**C-axis Drude plasma energy and elastic constant C44 of crystals of space group P3m1**

The table below lists the c-axis Drude plasma energy and elastic constant C44 of 11 crystals of space group P3m1. All values were calculated with PBEsol in the unnamed plane-wave code.

```
crystal    c-axis Drude plasma energy (eV)  C44 (GPa)
Ta2NbVC2                             2.523      94.54
GaNiCu                               6.541      49.27
AlNiRh                               3.524      73.11
HfNbCN                               4.331     123.82
TiCu                                 2.217      40.13
TaNbMo                               7.665      78.95
Ta3MoC2                              4.460     128.63
TaNb2MoC2                            4.106     100.08
Al3NiCu                              4.995      87.03
Pt2RhIr                              5.191      74.14
Ti2AlPt                              1.843      71.32
```

Among these crystals, the elastic constant C44 is highest for Ta3MoC2, where it reaches 128.63 GPa. It is lowest for TiCu, at 40.13 GPa. Sorting the crystals by c-axis Drude plasma energy does not bring any order into the elastic constant C44. In this table, the two properties are not clearly related. If we pick out the 4 crystals that contain carbon, their mean elastic constant C44 comes to 111.77 GPa. The others have a mean elastic constant C44 of 67.71 GPa.